The table lists volume per atom and band gap for 14 crystals that contain oxygen, calculated with r2SCAN in VASP. The column of mean atomic mass follows directly from each formula.

```
crystal    structure  volume per atom (Å³)  mean atomic mass (u)  band gap (eV)
KHgO            C2/m                  25.0                 85.23            1.1
BaCaHf2O6       I4mm                  14.1                 63.04            4.3
Sr2ZrSnO6     P4/mmm                  13.9                 48.12            3.4
HfIn2SiO7         Cm                  13.5                 49.84            3.4
SiP12O20         I23                  13.4                 21.81            3.6
NaAuO2          C2/m                  13.3                 62.99            1.6
Cr2TlBiO6       Pmm2                  12.9                 61.33            0.0
VTeO4         P2_1/c                  12.7                 40.42            0.8
AgGeBO4          I-4                  12.0                 36.47            2.2
TaAlO4          C2/m                  11.8                 45.32            4.6
Ti2AlAuO6     P4/mmm                  11.0                 41.57            0.0
HfTi2VO8        Imm2                  10.8                 37.76            0.5
ZrHfTi2O8        I-4                  10.7                 41.12            3.6
Li2TiO3         C2/c                   8.6                 18.29            2.9
```

For these crystals, band gap and volume per atom are not related in any evident way.